We calculated the density and volume per atom of 12 crystals that contain indium with PBE, using VASP, and the results are collected in the following table. Unlike the other columns, the mean atomic mass is determined by the formula alone and is not a result of the calculations.

| crystal | structure | density (g/cm³) | mean atomic mass (u) | volume per atom (Å³) |
|---|---|---|---|---|
| InAg3 | Cu3Au type | 9.53 | 109.61 | 19.10 |
| InBiO2 | R-3m | 8.52 | 88.95 | 17.34 |
| InSb3 | Cu3Au type | 7.16 | 120.03 | 27.84 |
| In2Ge | I4/mmm | 6.81 | 100.76 | 24.57 |
| In2B3 | R-3m | 6.64 | 52.41 | 13.11 |
| AlIn3Sb2 | P-6m2 | 6.39 | 102.49 | 26.65 |
| In3P | I4/mmm | 6.34 | 93.86 | 24.56 |
| Zn2InO | P-4m2 | 6.23 | 65.39 | 17.42 |
| InSe2 | P1 | 6.17 | 90.92 | 24.48 |
| AlIn2Sb2As | P4/mmm | 5.29 | 95.84 | 30.11 |
| TiIn2Te3 | P6mm | 5.28 | 110.05 | 34.63 |
| InAlSb2 | R3m | 4.82 | 96.33 | 33.21 |

The volume per atom is largest for TiIn2Te3 (34.63 Å³) and smallest for In2B3 (13.11 Å³). Crystals with a higher mean atomic mass tend to have a larger volume per atom as well. One departure from the trend involves InAg3 and AlIn2Sb2As: InAg3 has the higher mean atomic mass of the two (109.61 u versus 95.84 u) but the smaller volume per atom (19.10 Å³ versus 30.11 Å³). For the 4 crystals that contain antimony, the mean volume per atom amounts to 29.45 Å³. The remaining crystals average 21.90 Å³. Although InAg3 and TiIn2Te3 have nearly the same mean atomic mass (109.61 u and 110.05 u), their volume per atom differs markedly (19.10 Å³ and 34.63 Å³).